The rows hold 11 crystals that contain carbon. Their band gap and effective electron mass are calculated values, obtained with TPSS in Quantum ESPRESSO. r2SCAN was used for the relaxation that preceded these calculations. The mean atomic masses need no calculation. The formulas fix them.

```
crystal,structure,mean atomic mass (u),band gap (eV),electron mass (mₑ)
BeAl2C2,P-3m1,17.4,1.104,0.37
SrCaC2O6,Pmc2_1,24.8,5.163,2.65
Be2C,antifluorite,10.0,1.076,0.29
SiC,P3m1,20.0,2.133,0.47
SrMgC2O6,Pmc2_1,23.2,4.627,2.01
ZrSiC2,P6_3mc,35.8,0.745,0.23
HfSiC2,P6_3mc,57.6,1.108,0.32
Sr2CaMgC4O12,Pm,24.0,4.842,2.17
CaCN2,R-3m,20.0,3.992,0.62
MgCN2,R-3m,16.1,3.982,0.96
CaAl2C2,P-3m1,23.6,0.832,0.38
```

The effective electron mass ranges from 0.23 mₑ for ZrSiC2 to 2.65 mₑ for SrCaC2O6. Where the band gap is larger, the effective electron mass is mostly larger too. Exceptions exist. Take HfSiC2: its band gap, 1.108 eV, is larger than that of CaAl2C2, 0.832 eV. Yet its effective electron mass, 0.32 mₑ, is smaller than that of CaAl2C2, 0.38 mₑ. The 3 crystals that contain oxygen have a mean effective electron mass of 2.28 mₑ. The others average 0.46 mₑ.